**Data on bulk modulus, maximum zone-centre phonon frequency without LO shift and minimum optical phonon frequency for crystals that contain antimony**

For 11 crystals that contain antimony, the table reports bulk modulus, maximum zone-centre phonon frequency without LO shift and minimum optical phonon frequency. All entries come from SevenNet-l3i5+D3(BJ) calculations run in SevenNet.

| crystal | structure | bulk modulus (GPa) | max. phonon at Γ, no LO shift (cm⁻¹) | min. optical phonon at Γ (cm⁻¹) |
|---|---|---|---|---|
| Sb2Te3 | Pnma | 30 | 152.0 | 16 |
| BiSbTe3 | P2/m | 38 | 157.4 | 38 |
| Bi5SbTe5Se4 | Cm | 34 | 158.6 | 30 |
| Bi2Sb2Te3Se3 | Cm | 38 | 166.4 | 35 |
| BiSb3Te4Se2 | Pm | 43 | 173.5 | 40 |
| GaIn2Sb3 | Cc | 42 | 197.9 | 27 |
| Al2GaIn3Sb6 | Cm | 44 | 286.7 | 29 |
| Ga5SbAs2P2 | Imm2 | 67 | 337.3 | 50 |
| LiNbAgSbO6 | R3 | 152 | 811.8 | 84 |
| Na2NbSbO6 | R-3 | 145 | 858.0 | 75 |
| TaSbO5 | P2/m | 156 | 941.5 | -74 |

Bulk modulus and maximum zone-centre phonon frequency without LO shift tend to rise together here: where the bulk modulus is higher, the maximum zone-centre phonon frequency without LO shift is usually higher too. BiSbTe3 and Bi5SbTe5Se4 run against this tendency: BiSbTe3 has the higher bulk modulus of the two (38 GPa against 34 GPa), yet its maximum zone-centre phonon frequency without LO shift is lower (157.4 cm⁻¹ against 158.6 cm⁻¹). Of the entries, 3 contain oxygen. Their mean bulk modulus is 151 GPa, against 42 GPa for the remainder.

In this table, a negative frequency stands for an imaginary one. Any such value shows the structure to be unstable as given.